I ran PBE+D3(BJ) calculations in VASP for 11 crystals that contain cadmium, and the table below gives the mean nearest-neighbour distance and formation energy that came out of them.

| crystal | structure | mean nearest-neighbour distance (Å) | formation energy (eV/atom) |
|---|---|---|---|
| Cd3As2 | Pn-3m | 2.76 | 0.151 |
| CdHg3I5Br3 | Pmm2 | 2.74 | -0.663 |
| HgCdSe2 | R3m | 2.66 | -0.348 |
| CdHg3Br8 | P-42m | 2.65 | -0.716 |
| CdHg3Cl8 | P-42m | 2.53 | -0.756 |
| Zn5CdSe6 | Amm2 | 2.37 | -0.322 |
| CdBiBrO2 | P2_1/m | 2.30 | -1.231 |
| CdPbO2 | P2_1/m | 2.23 | -0.943 |
| Ga2Cd3Cl2O5 | I4/mmm | 2.23 | -1.242 |
| CdSn5O6 | Pmm2 | 2.20 | -1.264 |
| Ga2CdGeO6 | P-3m1 | 1.93 | -1.505 |

The mean nearest-neighbour distance and the formation energy broadly go together here, so that a larger mean nearest-neighbour distance usually comes with a higher formation energy. Not every pair fits, though. CdHg3I5Br3 has a mean nearest-neighbour distance of 2.74 Å and Zn5CdSe6 one of 2.37 Å, so CdHg3I5Br3 is the one with the larger mean nearest-neighbour distance, and still its formation energy of -0.663 eV/atom is lower than the -0.322 eV/atom of Zn5CdSe6. For Cd3As2 and CdHg3I5Br3 the mean nearest-neighbour distance is nearly the same, 2.76 Å against 2.74 Å, whereas the formation energy differs markedly, 0.151 eV/atom against -0.663 eV/atom. The largest mean nearest-neighbour distance belongs to Cd3As2 and the smallest mean nearest-neighbour distance belongs to Ga2CdGeO6, with values of 2.76 Å and 1.93 Å.